# Computed substitution energy and change in volume per atom of phosphorus-doped crystals

Below are 10 phosphorus-doped crystals. Their substitution energy and change in volume per atom come from PET-OMat-S+D3(BJ) calculations carried out in UPET 0.3.1.

```
crystal     crystal structure                                                             defect  substitution energy (eV)  change in volume (%)
PtSnSe2S2                  Pm                                          P-doped, cell of 24 atoms                       1.1                 -2.43
ZnTe              zinc blende                                          P-doped, cell of 32 atoms                       0.6                 -2.16
HfSn4Se3S7                 Cm                                          P-doped, cell of 30 atoms                       1.6                 -1.09
BaSi2                    Pnma                                          P-doped, cell of 24 atoms                      -0.7                 -0.82
Zr2Hf3Se10              P-3m1                                          P-doped, cell of 45 atoms                       1.9                 -0.64
In4TeSe2S                P3m1                                          P-doped, cell of 32 atoms                       1.5                 -0.38
ZrHfTiS6                 P3m1                                          P-doped, cell of 36 atoms                       2.7                 -0.30
SiC                    P6_3mc  P-doped, +1% biaxial strain in the (0001) plane, cell of 32 atoms                       1.0                 -0.17
ZrS2                CdI2 type                                          P-doped, cell of 27 atoms                       2.6                 -0.15
Ba3ZnN2O               P4/mmm                                          P-doped, cell of 28 atoms                       0.0                  4.08
```

The substitution energy does not follow the change in volume per atom in any clear way here. Among these crystals, P-doped PtSnSe2S2 has the smallest change in volume per atom, -2.43 %, while that of P-doped Ba3ZnN2O is largest, 4.08 %.

Each defect energy is for a neutral defect, with the pure elements as the source and sink of atoms.